# Computed values of change in volume per atom, density of states near the Fermi level, substitution energy and distance to the site's neighbours for point defects in crystals that contain carbon

The table lists the change in volume per atom, density of states near the Fermi level, substitution energy and distance to the site's neighbours of 10 point defects in crystals that contain carbon, as calculated with PBE in VASP 6.6.1.

```
crystal      crystal structure                      defect  change in volume (%)  DOS within 0.4 eV of the Fermi level (states/eV per atom)  substitution energy (eV)  mean distance to neighbours (Å)
Si3GeC2                  I-4m2  Ga-doped, cell of 30 atoms                 1.182                                                       0.19                      -0.1                           2.0901
MoSiC2                    P3m1   B-doped, cell of 32 atoms                -2.046                                                       0.42                       1.9                           1.7639
TaVC                      P3m1   B-doped, cell of 27 atoms                 0.598                                                       0.55                       0.8                           2.1592
Si3Ge2Sn2C3               P3m1  Sb-doped, cell of 30 atoms                 0.675                                                       0.17                       1.4                           2.2255
ZrHfCN                     R3m   B-doped, cell of 28 atoms                 0.824                                                       0.24                       1.0                           2.3320
Ti3CN2                   P-3m1   S-doped, cell of 24 atoms                 4.693                                                       0.38                       2.5                           2.3484
Zr2SnC                P6_3/mmc   B-doped, cell of 32 atoms                 0.829                                                       0.38                       0.7                           2.3562
ZrTaC2                    R-3m  Nb-doped, cell of 28 atoms                 0.042                                                       0.29                       0.1                           2.2624
V3CN2                    P-3m1   B-doped, cell of 24 atoms                 0.594                                                       0.72                       0.3                           2.0958
TiWPC                    P-6m2   O-doped, cell of 32 atoms                -1.663                                                       0.41                      -1.5                           2.4102
```

Among the crystals listed, O-doped TiWPC has the largest distance to the site's neighbours, at 2.4102 Å, and B-doped MoSiC2 the smallest, at 1.7639 Å. No systematic connection is found between the distance to the site's neighbours and the change in volume per atom of the crystals listed.

Defect energies are given for neutral defects, with atoms exchanged with the pure elements.